# Substitution energy and distance to the site's neighbours of point defects in crystals that contain silicon from calculation

For 7 point defects in crystals that contain silicon, the substitution energy and distance to the site's neighbours were calculated with SevenNet-0 using SevenNet and are given below.

```json
[
  {"crystal": "VSi3C4", "crystal structure": "P3m1", "defect": "N-doped, cell of 32 atoms", "substitution energy (eV)": -1.541, "mean distance to neighbours (Å)": 1.91},
  {"crystal": "SiGe3O8", "crystal structure": "C2/m", "defect": "Bi-doped, cell of 36 atoms", "substitution energy (eV)": 3.907, "mean distance to neighbours (Å)": 2.13},
  {"crystal": "WSi2", "crystal structure": "I4/mmm", "defect": "Ti-doped, cell of 27 atoms", "substitution energy (eV)": -0.456, "mean distance to neighbours (Å)": 2.63},
  {"crystal": "BaSi2", "crystal structure": "Pnma", "defect": "As-doped, cell of 24 atoms", "substitution energy (eV)": -0.742, "mean distance to neighbours (Å)": 2.53},
  {"crystal": "YRu2Si2", "crystal structure": "I4/mmm", "defect": "Ce-doped, cell of 25 atoms", "substitution energy (eV)": 0.142, "mean distance to neighbours (Å)": 3.24},
  {"crystal": "Si3GeO8", "crystal structure": "C2/m", "defect": "N-doped, cell of 36 atoms", "substitution energy (eV)": 4.796, "mean distance to neighbours (Å)": 1.84},
  {"crystal": "Si5Ge7N16", "crystal structure": "P1", "defect": "O-doped, cell of 28 atoms", "substitution energy (eV)": -1.511, "mean distance to neighbours (Å)": 1.90}
]
```

The distance to the site's neighbours does not follow the substitution energy in any clear way here. The distance to the site's neighbours ranges from 1.84 Å for N-doped Si3GeO8 to 3.24 Å for Ce-doped YRu2Si2. Crystals that contain germanium, 3 in this table, reach a mean distance to the site's neighbours of 1.96 Å. The remaining crystals have a mean of 2.58 Å.

All defects are treated as neutral. Their energies are given for atoms exchanged with the pure elements.